# Mean nearest-neighbour distance and density for crystals that contain tin

I calculated the mean nearest-neighbour distance and density of 10 crystals that contain tin with vdW-DF-C09, using SIESTA, and put the results in the table below. The average atomic mass is fixed by the formula, so it doesn't depend on the calculations.

| crystal | structure | mean nearest-neighbour distance (Å) | density (g/cm³) | mean atomic mass (u) |
|---|---|---|---|---|
| PtSn4 | Ccce | 2.8224 | 9.18 | 133.98 |
| ZnSnO3 | R3m | 2.0556 | 6.37 | 46.42 |
| Ca2TiSnO6 | Fm-3m | 2.1077 | 4.61 | 34.27 |
| WSnS4 | P-6m2 | 2.5130 | 6.13 | 71.80 |
| SrNb2SnO6 | P4/mmm | 2.1774 | 6.18 | 48.81 |
| Si4Ge4SnPb3 | P1 | 2.5071 | 5.89 | 95.26 |
| AgSn | CsCl type | 3.0396 | 8.70 | 113.29 |
| SiGeSn | Ima2 | 2.4946 | 4.67 | 73.14 |
| Hg4SnTeSe4 | R3m | 2.8694 | 9.23 | 136.46 |
| Si4Ge4Sn3Pb | P1 | 2.5013 | 5.07 | 80.52 |

I get the largest mean nearest-neighbour distance for AgSn, 3.0396 Å, and the smallest mean nearest-neighbour distance for ZnSnO3, 2.0556 Å. In general, the mean atomic mass and the mean nearest-neighbour distance go up together here. Where the mean atomic mass is higher, the mean nearest-neighbour distance tends to be larger too. I'd point to Si4Ge4Sn3Pb and WSnS4 as one exception. The mean atomic mass is 80.52 u for Si4Ge4Sn3Pb and 71.80 u for WSnS4, while the mean nearest-neighbour distance is 2.5013 Å for Si4Ge4Sn3Pb and 2.5130 Å for WSnS4, so the mean nearest-neighbour distance of Si4Ge4Sn3Pb is smaller despite its higher mean atomic mass.